# Calculated band gaps of crystals that contain indium

I have now computed band gaps for 8 crystals that contain indium with HSE03, running the unnamed code, and the results are collected in the following table. The crystal structures used here had already been relaxed with PBEsol before I ran these calculations. Unlike the other columns, the mean atomic mass needs no calculation beyond the formula.

| crystal | structure | band gap (eV) | mean atomic mass (u) |
|---|---|---|---|
| Sc3InN4 | C2/m | 1.9 | 38 |
| In2O3 | C2/m | 1.8 | 56 |
| ScInN2 | P4/nmm | 1.3 | 47 |
| Mg3In2O5F2 | I4/mmm | 1.0 | 35 |
| InCuSe2 | I-42d | 0.6 | 84 |
| AlGaIn4As6 | P3m1 | 0.4 | 84 |
| InAu12Sb3 | Fmm2 | 0.0 | 178 |
| InBi3N4 | I4/mmm | 0.0 | 100 |

I see a general tendency for a higher mean atomic mass to go with a smaller band gap. The trend does not hold for In2O3 and Mg3In2O5F2. Although the mean atomic mass of In2O3 is higher (56 u compared with 35 u), its band gap of 1.8 eV is larger than the 1.0 eV of Mg3In2O5F2.